Below are Poisson's ratio and elastic constant C33 of 15 crystals that contain selenium. All values were calculated with LDA in CP2K.

```
crystal             Poisson's ratio  C33 (GPa)
GeBi2Se4 (R3m)               0.3252       51.8
Sc2Te2Se (R-3m)              0.2158       54.4
Zn2TeSe (R3m)                0.3017      113.9
SbAsTeSe2 (R3m)              0.2415       63.7
Sn3SeS5 (P3m1)               0.2481       33.7
Ga2TeSe (R3m)                0.2540       31.6
Ge2SeS (R-3m)                0.1999      120.3
ZnSeO4 (I4_1/a)              0.3212       32.8
In2Se3 (R-3m)                0.2830       44.9
GeSb2Te2Se2 (R-3m)           0.2647       83.1
ZrTiSe2S2 (P-3m1)            0.2102       54.3
Zn2Hg2SeS3 (P3m1)            0.3543      134.0
Cd2Hg2SeS3 (P3m1)            0.3790       97.2
Cd2TeSe (R3m)                0.3598       79.2
Ga2TeSe (P3m1)               0.2482       30.5
```

Sorting by Poisson's ratio gives no clear trend in elastic constant C33. Of all entries, Zn2Hg2SeS3 has the highest elastic constant C33, 134.0 GPa, and Ga2TeSe (P3m1) the lowest elastic constant C33, 30.5 GPa.